The mean nearest-neighbour distance and formation energy of 10 crystals that contain zinc were obtained from LDA calculations performed with GPAW and are collected in the table. It should be kept in mind that the synthesis of all these crystals is not demonstrated by such calculations, and some are known only on paper.

```
crystal     structure  mean nearest-neighbour distance (Å)  formation energy (eV/atom)
Zn3BiAs2P       P-6m2                                 2.43                      0.2091
NaZn2Ga2       I4/mmm                                 2.61                     -0.0498
YZn5           P6/mmm                                 2.59                     -0.3366
MgZn2AsP         P3m1                                 2.48                     -0.3529
ZnTe         wurtzite                                 2.59                     -0.3949
Cu2ZnSnS4       I-42m                                 2.28                     -0.5738
Zn2In2S5        P-3m1                                 2.49                     -0.6257
CdZnS2           P3m1                                 2.36                     -0.7691
Sr3CaZn2N4       Amm2                                 2.06                     -0.8348
Zn4TeO7         F-43m                                 1.89                     -1.5345
```

The formation energy ranges from -1.5345 eV/atom for Zn4TeO7 to 0.2091 eV/atom for Zn3BiAs2P. The mean nearest-neighbour distance and the formation energy are found to rise together in most cases. ZnTe goes against this: its mean nearest-neighbour distance is larger than that of Zn3BiAs2P (2.59 Å against 2.43 Å), yet its formation energy is lower (-0.3949 eV/atom against 0.2091 eV/atom).